### Table of elastic constant C33, Poisson's ratio and elastic constant C44 for crystals that contain oxygen

For 9 crystals that contain oxygen, the table gives the elastic constant C33, Poisson's ratio and elastic constant C44 as calculated with rigid-ion Morse in LAMMPS. The mean atomic mass is not computed but derived from the chemical formula.

| crystal | mean atomic mass (u) | C33 (GPa) | Poisson's ratio | C44 (GPa) |
|---|---|---|---|---|
| TiO2 (rutile) | 27 | 456.60 | 0.2569 | 134.8 |
| SiGeO4 (I-4m2) | 27 | 272.06 | 0.3145 | 128.1 |
| ZrO2 (rutile) | 41 | 484.17 | 0.3091 | 119.2 |
| Al2O3 (R-3c) | 20 | 501.94 | 0.2891 | 113.8 |
| CaSc2ZrO6 (R3) | 32 | 238.00 | 0.3029 | 88.6 |
| LiAlO2 (R-3m) | 16 | 273.90 | 0.2607 | 77.5 |
| Zr2SiGeO8 (I-4m2) | 34 | 429.18 | 0.3233 | 74.9 |
| Mg3ZnGe2O8 (P-3m1) | 29 | 313.90 | 0.3482 | 52.8 |
| MgO (P6_3mc) | 20 | 181.15 | 0.3839 | 29.2 |

- In general, the Poisson's ratio is lower for crystals whose elastic constant C44 is higher.
- One exception is SiGeO4, whose elastic constant C44 (128.1 GPa) is higher than that of LiAlO2 (77.5 GPa) while its Poisson's ratio (0.3145) is higher than that of LiAlO2 (0.2607).
- In the table, the highest Poisson's ratio belongs to MgO (0.3839) and the lowest Poisson's ratio to TiO2 (0.2569).

These calculations do not show whether all of these crystals can be made, and some exist only on paper.